### Table of computed change in volume per atom, distance to the site's neighbours and substitution energy for antimony-doped crystals

This table gives calculated values of the change in volume per atom, distance to the site's neighbours and substitution energy for 8 antimony-doped crystals. The calculations used MACE-MPA-0 and were carried out in MACE.

<table>
<tr><th>crystal</th><th>crystal structure</th><th>defect</th><th>change in volume (%)</th><th>mean distance to neighbours (Å)</th><th>substitution energy (eV)</th></tr>
<tr><td>Al3Ga4BAs4N4</td><td>P3m1</td><td>Sb-doped, cell of 32 atoms</td><td>1.7</td><td>2.5575</td><td>1.62</td></tr>
<tr><td>Cd4Te3Se</td><td>Pmm2</td><td>Sb-doped, cell of 32 atoms</td><td>1.3</td><td>2.8009</td><td>1.32</td></tr>
<tr><td>GaAs</td><td>wurtzite</td><td>Sb-doped, cell of 36 atoms</td><td>1.2</td><td>2.6763</td><td>1.47</td></tr>
<tr><td>Zn3Ga2Se6</td><td>R3</td><td>Sb-doped, cell of 33 atoms</td><td>1.4</td><td>2.6152</td><td>1.99</td></tr>
<tr><td>Ag</td><td>P6_3/mmc</td><td>Sb-doped, cell of 36 atoms</td><td>1.1</td><td>2.9953</td><td>0.10</td></tr>
<tr><td>In2Si2O7</td><td>Fd-3m</td><td>Sb-doped, cell of 44 atoms</td><td>3.7</td><td>2.0078</td><td>4.24</td></tr>
<tr><td>TaNbCN</td><td>R3m</td><td>Sb-doped, cell of 28 atoms</td><td>2.2</td><td>2.4069</td><td>5.04</td></tr>
<tr><td>TaSi3Ge2C2</td><td>Cm</td><td>Sb-doped, cell of 24 atoms</td><td>3.5</td><td>2.1449</td><td>1.91</td></tr>
</table>

The table shows a tendency for the distance to the site's neighbours to decrease as the change in volume per atom increases, such that crystals with a larger change in volume per atom mostly have a smaller distance to the site's neighbours. Sb-doped Cd4Te3Se and Sb-doped GaAs do not follow the tendency. The change in volume per atom is 1.3 % for Sb-doped Cd4Te3Se and 1.2 % for Sb-doped GaAs, so larger for Sb-doped Cd4Te3Se, while the distance to the site's neighbours of Sb-doped Cd4Te3Se (2.8009 Å) is larger than that of Sb-doped GaAs (2.6763 Å). The distance to the site's neighbours ranges from 2.0078 Å for Sb-doped In2Si2O7 to 2.9953 Å for Sb-doped Ag. All defects considered are neutral, with energies given relative to the pure elements as the source and sink of atoms.